**Results for crystals that contain zinc: Young's modulus and mean nearest-neighbour distance**

Calculated values of Young's modulus and mean nearest-neighbour distance are given below for 17 crystals that contain zinc. All were obtained with rigid-ion Morse in LAMMPS.

```
crystal           structure  Young's modulus (GPa)  mean nearest-neighbour distance (Å)
MgZn3Si4O12              C2                  129.7                               1.6747
Mg2Zn2Ge3SnO12           R3                  206.8                               1.9057
MgZnGe2O6            Pmc2_1                  310.4                               1.9159
Li2ZnGeO4              C2/m                  177.0                               1.9503
MgSc2ZnAl2O8           Imm2                  208.5                               1.9607
ZnO             zinc blende                  105.2                               1.9635
Mg3Zn4O7               Imm2                   95.2                               1.9671
Mg3ZnO4               P-43m                   88.1                               1.9740
CaZn6O7                Imm2                   79.9                               1.9823
ZrZnO3                 C2/m                  201.1                               1.9984
CaZn3O4               P-43m                   56.2                               2.0205
MgZnO2               P4/nmm                  266.4                               2.0857
MgZnO2                 R-3m                  267.1                               2.0968
Mg3Zn2O5               R-3m                  263.8                               2.1014
Mg3ZnO4                Cmmm                  259.1                               2.1057
Mg3ZnO4               Pm-3m                  258.8                               2.1112
BaSrZn2O4              Amm2                  101.9                               2.1353
```

The largest mean nearest-neighbour distance in the table is found for BaSrZn2O4 (2.1353 Å), the smallest for MgZn3Si4O12 (1.6747 Å). For the crystals listed, the mean nearest-neighbour distance shows no clear dependence on the Young's modulus.